### Summary of density of states near the Fermi level, net spin moment per atom and Fermi velocity for crystals that contain cobalt

Below are the density of states near the Fermi level, net spin moment per atom and Fermi velocity of 17 crystals that contain cobalt, as calculated using LAK in VASP. Structural relaxation was carried out separately, with PBE, prior to these calculations. Mean atomic mass is included for reference. It is set by the formula and is not a calculated quantity.

| crystal | DOS within 0.2 eV of the Fermi level (states/eV per atom) | mean atomic mass (u) | net moment per atom (μB) | mean Fermi velocity (×10⁵ m/s) |
|---|---|---|---|---|
| CoRu (Cmme) | 1.005 | 80 | 1.65 | 4.26 |
| Co2NiRu (P-6m2) | 1.002 | 69 | 1.40 | 2.98 |
| CoRu2 (CdI2 type) | 0.930 | 87 | 1.06 | 4.75 |
| CoNiPd (I4mm) | 0.873 | 75 | 1.05 | 3.44 |
| CoCuRu (I4mm) | 0.865 | 75 | 0.92 | 3.90 |
| InCo2Cu (P3m1) | 0.834 | 74 | 0.96 | 2.50 |
| CoNi2Pd (F-43m) | 0.809 | 71 | 0.94 | 3.69 |
| CoNi2Pt (Pmmm) | 0.755 | 93 | 0.99 | 3.59 |
| CoNiCu (I4mm) | 0.665 | 60 | 0.86 | 3.79 |
| MnFe2Co (R3m) | 0.643 | 56 | 2.56 | 3.80 |
| AlCoRu (I4mm) | 0.602 | 62 | 0.92 | 3.66 |
| FeCo (Cmme) | 0.587 | 57 | 2.35 | 4.42 |
| CoPdPt (I4mm) | 0.584 | 120 | 0.89 | 5.59 |
| AlCo (NiAs type) | 0.566 | 43 | 0.49 | 4.29 |
| CoCuPt (I4mm) | 0.456 | 106 | 0.77 | 5.28 |
| CoCu (P-3m1) | 0.427 | 61 | 0.87 | 6.26 |
| TiAlCoPt (Pmmm) | 0.415 | 82 | 0.32 | 4.33 |

A larger net spin moment per atom tends to go with a higher density of states near the Fermi level, although not in every case. Compare FeCo with CoCuRu: net spin moment per atom 2.35 μB against 0.92 μB, density of states near the Fermi level 0.587 states/eV per atom against 0.865 states/eV per atom. Here the larger net spin moment per atom comes with a lower density of states near the Fermi level, contrary to the tendency. The comparison of MnFe2Co with CoNiPd also runs counter to the pattern. The net spin moment per atom is larger for MnFe2Co (2.56 μB against 1.05 μB), whereas the density of states near the Fermi level of MnFe2Co is lower (0.643 states/eV per atom against 0.873 states/eV per atom).